# Crystals that contain aluminium, mean nearest-neighbour distance, formation energy and effective hole mass

For 8 crystals that contain aluminium we now have mean nearest-neighbour distance, formation energy and effective hole mass, calculated at the PBEsol level in CP2K. They are all in the table.

| crystal | mean nearest-neighbour distance (Å) | formation energy (eV/atom) | hole mass (mₑ) |
|---|---|---|---|
| LaY2Al3O9 (Cm) | 1.911 | -3.111 | 4.06 |
| AlBi3O6 (R3) | 2.082 | -1.446 | 1.56 |
| Sc2AlGaO6 (R3) | 1.945 | -3.026 | 1.55 |
| Al4GaN5 (I-4) | 1.907 | -1.314 | 0.60 |
| Al4InP5 (R3m) | 2.391 | -0.506 | 0.35 |
| Al2AsP (Pmn2_1) | 2.402 | -0.472 | 0.33 |
| Al4Sb3As (P-43m) | 2.586 | -0.143 | 0.16 |
| AlGa2SbP2 (I-4m2) | 2.441 | -0.307 | 0.14 |

Roughly speaking, formation energy runs against effective hole mass: a larger effective hole mass mostly goes with a lower formation energy. Compare AlBi3O6 with Sc2AlGaO6: effective hole mass is 1.56 mₑ and 1.55 mₑ, formation energy is -1.446 eV/atom and -3.026 eV/atom. So AlBi3O6 has the larger effective hole mass but the higher formation energy. AlBi3O6 and Sc2AlGaO6 sit side by side in effective hole mass, at 1.56 mₑ and 1.55 mₑ, but come apart in formation energy, at -1.446 eV/atom and -3.026 eV/atom.